The table lists the maximum gap near the Fermi level and maximum atomic spin moment of 14 point defects in crystals that contain magnesium. We calculate all values with PBEsol in VASP. A preceding relaxation with PBE provides the crystal structures used here.

| crystal | crystal structure | defect | max. gap near the Fermi level (eV) | max. spin moment of an atom (μB) |
|---|---|---|---|---|
| LiMgH3 | R3c | Li-on-Mg antisite, cell of 70 atoms | 3.68 | 0.040 |
| MgGeP2 | I-42d | P vacancy, cell of 31 atoms | 0.72 | 0.099 |
| Y2MgTe4 | P-6m2 | Y-on-Mg antisite, cell of 28 atoms | 1.05 | 0.136 |
| MgTiO3 | R-3 | Sb-doped, cell of 40 atoms | 1.87 | 0.166 |
| MgSiO3 | R32 | Mg-on-Si antisite, cell of 40 atoms | 4.96 | 0.263 |
| MgZnO2 | Cm | Mg vacancy (site 2 of 3), cell of 35 atoms | 1.81 | 0.283 |
| MgCdO2 | P3m1 | Cd vacancy, cell of 35 atoms | 0.90 | 0.295 |
| MgZn2O3 | Cmc2_1 | Zn vacancy (site 1 of 2), cell of 23 atoms | 1.58 | 0.355 |
| KMgF3 | cubic perovskite | Bi-doped, cell of 35 atoms | 4.71 | 0.488 |
| Mg2GeSnO6 | R3 | Sn vacancy, cell of 39 atoms | 2.05 | 0.498 |
| Mg3ZnF8 | Pmmm | Ag-doped, cell of 36 atoms | 3.48 | 0.577 |
| Mg2SiO4 | spinel | Si vacancy, cell of 55 atoms | 4.35 | 0.587 |
| CaMgC4 | Cm | C vacancy (site 4 of 4), cell of 23 atoms | 0.38 | 0.732 |
| Li2MgMn3O8 | R-3m | Li vacancy, cell of 27 atoms | 0.69 | 2.738 |

The maximum atomic spin moment ranges from 0.040 μB for the Li-on-Mg antisite in LiMgH3 to 2.738 μB for the Li vacancy in Li2MgMn3O8. In this set, the maximum atomic spin moment does not follow the maximum gap near the Fermi level in any evident way.